This table holds calculated values of the maximum atomic spin moment, density and volume per atom for 12 crystals that contain fluorine. All calculations used r2SCAN and were run in the unnamed plane-wave code.

| crystal | max. spin moment of an atom (μB) | density (g/cm³) | volume per atom (Å³) |
|---|---|---|---|
| MnPbPF (P4/nmm) | 3.2 | 7.17 | 18.07 |
| In2NiF4 (I4/mmm) | 1.7 | 5.22 | 16.55 |
| NiF2 (rutile) | 1.7 | 4.85 | 11.03 |
| K2IrF6 (P-3m1) | 0.5 | 4.83 | 14.67 |
| CoF2 (P4_2/mnm) | 2.6 | 4.65 | 11.54 |
| FeF2 (rutile) | 3.4 | 4.33 | 12.01 |
| SrMnF6 (R-3m) | 2.6 | 4.31 | 12.36 |
| K2RhF6 (P-3m1) | 0.6 | 3.76 | 14.49 |
| Na2CuF4 (P2_1/c) | 0.8 | 3.67 | 12.00 |
| Na4AlGaNi2F14 (C2/m) | 1.7 | 3.62 | 11.94 |
| Na3CeF6 (Fm-3m) | 0.9 | 3.06 | 17.52 |
| Na3CrF6 (P-31c) | 2.4 | 2.91 | 13.39 |

The density does not follow the maximum atomic spin moment in any clear way in this set. The maximum atomic spin moment ranges from 0.5 μB for K2IrF6 to 3.4 μB for FeF2.